This entry collects the Poisson's ratio, transverse speed of sound and volume per atom of 13 crystals of space group Pm that contain selenium. The values are results of PBEsol calculations performed with VASP.

```
crystal     Poisson's ratio  transverse speed of sound (km/s)  volume per atom (Å³)
Fe2SeS3                0.19                             4.666                 13.75
Ga4SeS3                0.27                             1.729                 22.77
Zn4TeSe2S              0.31                             2.295                 22.91
Al4SeS3                0.29                             2.454                 23.45
Ag6AsPSe8              0.39                             1.327                 23.74
In4SeS3                0.25                             1.914                 23.74
MgZn2CdSe4             0.34                             2.031                 24.73
MgZnCd2Se4             0.36                             1.842                 26.19
ZnCd3Se4               0.36                             1.751                 26.68
MgHg3Se4               0.38                             1.395                 28.30
CaY2TeSe3              0.23                             2.395                 28.98
Cd4Te2SeS              0.37                             1.570                 30.23
CaY2Te3Se              0.24                             2.170                 31.38
```

As a rule, the transverse speed of sound and the Poisson's ratio move in opposite directions in this table, although individual crystals may depart from this. An exception is found in Zn4TeSe2S and In4SeS3. The transverse speed of sound of Zn4TeSe2S is higher (2.295 km/s against 1.914 km/s), but its Poisson's ratio, at 0.31, is higher than that of In4SeS3, at 0.25. The same irregularity appears in the comparison of Al4SeS3 with CaY2Te3Se. Here the transverse speed of sound of Al4SeS3 (2.454 km/s) is higher than that of CaY2Te3Se (2.170 km/s), and yet the Poisson's ratio of Al4SeS3 is higher, 0.29 against 0.24. The values of transverse speed of sound lie between 1.327 km/s, found for Ag6AsPSe8, and 4.666 km/s, found for Fe2SeS3. The series Al4SeS3 2.454 km/s, Ga4SeS3 1.729 km/s, In4SeS3 1.914 km/s differs in one element only, taken successively down a group, but the transverse speed of sound does not change monotonically.